Calculated elastic constant C12 and density are tabulated for 11 crystals of space group P6_3mc that contain carbon. Calculations were done with PET-MAD-S 1.6 in UPET.

| crystal | C12 (GPa) | density (g/cm³) |
|---|---|---|
| HfTiC2 | 236 | 8.0 |
| ZrTiC2 | 218 | 5.1 |
| NbMoCN | 161 | 8.3 |
| Ti2TaSiC2 | 118 | 7.4 |
| Ti2MoSiC2 | 107 | 5.6 |
| GeSiC2 | 106 | 4.6 |
| SiSnC2 | 105 | 5.4 |
| ZrSi2C3 | 92 | 4.1 |
| SnC | 91 | 6.7 |
| Al5AsC3 | 90 | 3.3 |
| TiGeC2 | 90 | 4.8 |

NbMoCN has the highest density in the table, at 8.3 g/cm³. Al5AsC3 has the lowest, at 3.3 g/cm³. A tendency is seen: as the elastic constant C12 rises, the density mostly rises with it. The trend is not followed by ZrTiC2 and SnC. The elastic constant C12 of ZrTiC2 is higher (218 GPa, against 91 GPa for SnC), while the density of ZrTiC2, at 5.1 g/cm³, is lower than the 6.7 g/cm³ of SnC. A close match in elastic constant C12 is found for ZrSi2C3 and SnC, at 92 GPa and 91 GPa. In density they are clearly apart, at 4.1 g/cm³ and 6.7 g/cm³.